The table brings together 7 crystals of three elements and their mean nearest-neighbour distance and minimum direct gap, every figure the result of a calculation with PBE+SOC, run in SIESTA.

```
crystal,structure,mean nearest-neighbour distance (Å),minimum direct gap (eV)
RbCdF3,cubic perovskite,2.4335,4.34
CsPbF3,cubic perovskite,2.6337,1.82
NaBrF2,R-3m,2.0685,2.73
CsPbBr3,cubic perovskite,3.2521,0.63
Tl3BrCl2,P-6m2,3.2792,2.08
Rb3BrCl2,P-6m2,3.3736,4.18
Ga2AsP,P-4m2,2.4352,0.74
```

There is no obvious pattern linking the minimum direct gap to the mean nearest-neighbour distance in this set. The mean nearest-neighbour distance spans the range from 2.0685 Å for NaBrF2 to 3.3736 Å for Rb3BrCl2.